Band gap, lattice thermal conductivity at 300 K, minimum optical phonon frequency and maximum zone-centre phonon frequency without LO shift of selected crystals that contain nitrogen

The band gap, lattice thermal conductivity at 300 K, minimum optical phonon frequency and maximum zone-centre phonon frequency without LO shift of 8 crystals that contain nitrogen were determined by r2SCAN calculations in the unnamed plane-wave code and are presented below.

```
crystal    structure  band gap (eV)  lattice thermal conductivity at 300 K (W/(m K))  min. optical phonon at Γ (cm⁻¹)  max. phonon at Γ, no LO shift (cm⁻¹)
Hf3N2O3         Cmcm          3.731                                             16.1                             87.6                                   733
GaAlN2        Pmc2_1          3.565                                            137.8                            147.5                                   732
Al3InN4         Pmm2          2.442                                             84.6                            144.2                                   755
Al5InN6         P3m1          1.877                                            106.1                             78.9                                   868
Al3GaInN5        R3m          1.496                                             81.5                             74.9                                   852
VZn2N3        Cmc2_1          1.466                                             26.1                            112.8                                   835
HfGe5N8         R-3m          1.386                                             11.3                             84.7                                   857
YScN2           Pmmn          0.448                                             10.2                            120.6                                   590
```

Among the crystals considered, GaAlN2 has the highest minimum optical phonon frequency (147.5 cm⁻¹), while Al3GaInN5 has the lowest (74.9 cm⁻¹). In general, the maximum zone-centre phonon frequency without LO shift is lower where the minimum optical phonon frequency is higher, although the relation is not strict. This tendency is not without exceptions. Although GaAlN2 has the higher minimum optical phonon frequency (147.5 cm⁻¹ against 120.6 cm⁻¹ for YScN2), its maximum zone-centre phonon frequency without LO shift of 732 cm⁻¹ is higher than that of YScN2, 590 cm⁻¹.